**Computed volume per atom, density and formation energy for crystals of space group I-4m2**

The table holds 13 crystals of space group I-4m2. It lists their volume per atom, density and formation energy. The unnamed code was used to compute these with r2SCAN. The mean atomic mass is not a calculated result. It follows from the formula.

```json
[
  {"crystal": "ScSnSe2I", "volume per atom (Å³)": 33.5, "mean atomic mass (u)": 90, "density (g/cm³)": 4.448, "formation energy (eV/atom)": -1.03},
  {"crystal": "In3Sb2P", "volume per atom (Å³)": 31.9, "mean atomic mass (u)": 103, "density (g/cm³)": 5.377, "formation energy (eV/atom)": -0.23},
  {"crystal": "Sc2GeTe4", "volume per atom (Å³)": 29.2, "mean atomic mass (u)": 96, "density (g/cm³)": 5.472, "formation energy (eV/atom)": -0.94},
  {"crystal": "RbZn2AsSe", "volume per atom (Å³)": 28.4, "mean atomic mass (u)": 74, "density (g/cm³)": 4.321, "formation energy (eV/atom)": -0.55},
  {"crystal": "Si2Ge3Sn", "volume per atom (Å³)": 23.6, "mean atomic mass (u)": 65, "density (g/cm³)": 4.611, "formation energy (eV/atom)": 0.06},
  {"crystal": "BaCuRuAs2", "volume per atom (Å³)": 21.4, "mean atomic mass (u)": 90, "density (g/cm³)": 7.027, "formation energy (eV/atom)": -0.62},
  {"crystal": "CaZnNiP2", "volume per atom (Å³)": 16.3, "mean atomic mass (u)": 45, "density (g/cm³)": 4.594, "formation energy (eV/atom)": -0.67},
  {"crystal": "AlGaPN", "volume per atom (Å³)": 12.9, "mean atomic mass (u)": 35, "density (g/cm³)": 4.549, "formation energy (eV/atom)": 0.04},
  {"crystal": "La3Si2N3O4", "volume per atom (Å³)": 11.9, "mean atomic mass (u)": 48, "density (g/cm³)": 6.737, "formation energy (eV/atom)": -2.42},
  {"crystal": "RuMoN", "volume per atom (Å³)": 11.7, "mean atomic mass (u)": 70, "density (g/cm³)": 9.957, "formation energy (eV/atom)": 0.04},
  {"crystal": "Al3Ga5N8", "volume per atom (Å³)": 11.0, "mean atomic mass (u)": 34, "density (g/cm³)": 5.105, "formation energy (eV/atom)": -1.01},
  {"crystal": "ZrTi2WC4", "volume per atom (Å³)": 10.8, "mean atomic mass (u)": 52, "density (g/cm³)": 8.023, "formation energy (eV/atom)": -0.77},
  {"crystal": "TiSiO4", "volume per atom (Å³)": 10.0, "mean atomic mass (u)": 23, "density (g/cm³)": 3.869, "formation energy (eV/atom)": -3.02}
]
```

Of all crystals here, ScSnSe2I has the largest volume per atom. Its value is 33.5 Å³. The smallest volume per atom is that of TiSiO4, at 10.0 Å³. The mean atomic mass mostly grows with the volume per atom. A few crystals may break this pattern. An exception: CaZnNiP2 has a volume per atom of 16.3 Å³, above the 11.7 Å³ of RuMoN. Its mean atomic mass, 45 u, is lower than the 70 u of RuMoN. 4 crystals contain nitrogen. Their mean volume per atom is 11.9 Å³. The mean for the others is 22.8 Å³. Not all of these crystals are known to be makeable. Calculations like these cannot decide that. Some exist only on paper.